**Mean nearest-neighbour distance, transverse speed of sound and longitudinal speed of sound of crystals of two elements**

For 12 crystals of two elements, we calculated the mean nearest-neighbour distance, transverse speed of sound and longitudinal speed of sound with MACE-MPA-0 in MACE 0.3.16, and the results are gathered in the table below.

| crystal | mean nearest-neighbour distance (Å) | transverse speed of sound (km/s) | longitudinal speed of sound (km/s) |
|---|---|---|---|
| CaIn3 (Cu3Au type) | 3.3446 | 1.7 | 2.997 |
| BaCa3 (Fm-3m) | 3.9204 | 1.6 | 3.124 |
| YAg (CsCl type) | 3.1637 | 2.1 | 3.889 |
| Pd2Pt3 (C2/m) | 2.7865 | 1.8 | 4.104 |
| Cu3Ag (Cu3Au type) | 2.6778 | 2.2 | 4.364 |
| Cu3Ir (Cmmm) | 2.6137 | 2.2 | 4.554 |
| TaNb (R-3m) | 2.8439 | 2.2 | 4.873 |
| NiPd (WC type) | 2.6319 | 2.5 | 4.988 |
| Mg4Ni3 (C2/m) | 2.4982 | 2.5 | 5.030 |
| Fe3Mo (Cu3Au type) | 2.5415 | 2.6 | 5.229 |
| GeO2 (P4_2/mnm) | 1.8992 | 4.7 | 7.955 |
| AlP (wurtzite) | 2.3803 | 4.3 | 8.032 |

BaCa3 has the largest mean nearest-neighbour distance of the table, 3.9204 Å. At the other end is GeO2, with 1.8992 Å. There is a general tendency for the mean nearest-neighbour distance to be smaller in crystals whose transverse speed of sound is higher. Compare YAg with Pd2Pt3. Although the transverse speed of sound of YAg (2.1 km/s) is higher than that of Pd2Pt3 (1.8 km/s), the mean nearest-neighbour distance of YAg (3.1637 Å) is larger than that of Pd2Pt3 (2.7865 Å).